## Computed band gap, electron affinity and ionisation energy for films that contain aluminium

For 11 films that contain aluminium, we calculated the band gap, electron affinity and ionisation energy. The calculations used revTPSS and were carried out in VASP 6.6.1. The atomic positions and cells come from an earlier relaxation with PBE.

<table>
<tr><th>crystal</th><th>crystal structure</th><th>film</th><th>band gap (eV)</th><th>electron affinity (eV)</th><th>ionisation energy (eV)</th></tr>
<tr><td>Al2AsP(11-20)</td><td>R3m</td><td>9.9 Å</td><td>0.89</td><td>4.66</td><td>5.6</td></tr>
<tr><td>AlAs(110)</td><td>zinc blende</td><td>22.3 Å</td><td>1.01</td><td>4.40</td><td>5.4</td></tr>
<tr><td>Al4SbAs2P(11-20)</td><td>R3m</td><td>8.2 Å</td><td>0.98</td><td>4.25</td><td>5.2</td></tr>
<tr><td>AlGa2As3(010)</td><td>Imm2</td><td>18.3 Å</td><td>0.95</td><td>4.18</td><td>5.1</td></tr>
<tr><td>Al3In2N5(11-20)</td><td>–</td><td>8 Å, In at the surface</td><td>0.91</td><td>3.92</td><td>4.8</td></tr>
<tr><td>Al3As2N(100)</td><td>I-4m2</td><td>3.8 Å</td><td>1.13</td><td>3.83</td><td>5.0</td></tr>
<tr><td>InAlSb2(11-20)</td><td>R3m</td><td>4.5 Å</td><td>1.30</td><td>3.75</td><td>5.0</td></tr>
<tr><td>AlBiO3(001)</td><td>C2/m</td><td>13.5 Å</td><td>1.66</td><td>3.41</td><td>5.1</td></tr>
<tr><td>AlN(10-10)</td><td>wurtzite</td><td>10.8 Å</td><td>2.73</td><td>2.91</td><td>5.6</td></tr>
<tr><td>LiAlO2(001)</td><td>P4_12_12</td><td>9.4 Å</td><td>3.93</td><td>2.38</td><td>6.3</td></tr>
<tr><td>YAlO3(11-20)</td><td>–</td><td>11 Å, O at the surface</td><td>4.17</td><td>2.29</td><td>6.5</td></tr>
</table>

In most cases, the crystals with the larger band gap show the smaller electron affinity. Compare AlAs(110) with Al3In2N5(11-20). The band gap is 1.01 eV for AlAs(110) and 0.91 eV for Al3In2N5(11-20). The electron affinity is 4.40 eV for AlAs(110) and 3.92 eV for Al3In2N5(11-20). So AlAs(110) has the larger band gap but the larger electron affinity. The band gap spans a range from 0.89 eV for Al2AsP(11-20) to 4.17 eV for YAlO3(11-20).